What the table holds is the outward shift of the neighbours and defect formation energy of 13 point defects in crystals that contain titanium, and every value comes from a PET-MAD-S 1.6 calculation run in UPET.

| crystal | crystal structure | defect | mean outward shift of neighbours (Å) | defect formation energy (eV) |
|---|---|---|---|---|
| Ti3WC4 | R-3m | C vacancy (next to 3 Ti and 3 W), cell of 31 atoms | 0.05 | 0.1 |
| ZrTiPTe2 | – | Te-on-P antisite (next to 4 Ti and 2 Zr), sheet, cell of 20 atoms | 0.22 | 1.5 |
| Hf2Ti4C3N3 | Cm | C vacancy (next to 1 Hf and 5 Ti), cell of 35 atoms | 0.10 | 1.5 |
| TiTaSi2 | P-6m2 | Ta-on-Ti antisite, cell of 36 atoms | 0.01 | 0.3 |
| TiNbAlC | P-6m2 | C-on-Al antisite (next to 6 Al and 6 Ti), +0.5% biaxial strain in the (0001) plane, cell of 32 atoms | -0.02 | 3.4 |
| Ti2TaNbRu4 | R-3m | Ru-on-Ta antisite, cell of 32 atoms | 0.09 | 1.3 |
| TiTaMo4 | Amm2 | Mo vacancy (next to 4 Mo, 2 Ta and 2 Ti), cell of 35 atoms | -0.03 | 3.0 |
| TiAlRu2 | P4/mmm | Ru vacancy, cell of 31 atoms | 0.00 | 2.3 |
| HfTi7N4 | Amm2 | Ti vacancy (site 3 of 4), cell of 23 atoms | 0.06 | 3.7 |
| Ti2NbN3 | I4/mmm | N vacancy (next to 4 Nb and 2 Ti), cell of 29 atoms | -0.05 | 1.2 |
| Hf2TiN3 | P-3m1 | Hf vacancy, cell of 23 atoms | 0.07 | 2.1 |
| Ti2WMoSi4 | Pmm2 | W-on-Ti antisite (next to 4 Mo, 6 Si and 2 Ti), cell of 32 atoms | -0.01 | 1.2 |
| Ti2P | P-62m | Ti-on-P antisite (site 1 of 2), cell of 27 atoms | 0.08 | 6.4 |

If we look down the outward shift of the neighbours column, the Te-on-P antisite in ZrTiPTe2 has the largest outward shift of the neighbours, 0.22 Å, while the N vacancy in Ti2NbN3 has the smallest outward shift of the neighbours, -0.05 Å. There is no obvious connection in this table between the outward shift of the neighbours of a crystal and its defect formation energy.

Here we treat the defects as neutral, and the energies assume atoms are exchanged with the pure elements.